For 9 crystals that contain oxygen, the maximum atomic spin moment and minimum direct gap were calculated with PW91 using SIESTA 5.4.2. The results are given in the table. The structures used in these calculations had previously been relaxed with PBEsol.

```
crystal            max. spin moment of an atom (μB)  minimum direct gap (eV)
MnRh2O4 (spinel)                              4.293                     0.81
Co3O4 (Fd-3m)                                 2.247                     0.24
BiFeO3 (R3c)                                  3.691                     1.09
BaNi2P2O8 (R-3)                               1.567                     1.72
BaNi2N2O8 (R-3)                               1.465                     1.35
BaV2Ni2O8 (R-3)                               1.383                     1.18
BaNi2As2O8 (R-3)                              1.531                     1.75
BaNi2Sb2O8 (R-3)                              1.485                     0.56
LiCr4BiO8 (I-4m2)                             2.729                     1.45
```

- The data give no indication of a systematic dependence of the minimum direct gap on the maximum atomic spin moment.
- With maximum atomic spin moment values of 1.465 μB and 1.485 μB, BaNi2N2O8 and BaNi2Sb2O8 are nearly identical in this respect, yet their minimum direct gap values, 1.35 eV and 0.56 eV, differ clearly.
- For BaNi2N2O8 1.35 eV, BaNi2P2O8 1.72 eV, BaNi2As2O8 1.75 eV, BaNi2Sb2O8 0.56 eV, the minimum direct gap does not vary monotonically with the position of the exchanged element in its group.
- The minimum direct gap ranges from 0.24 eV for Co3O4 to 1.75 eV for BaNi2As2O8.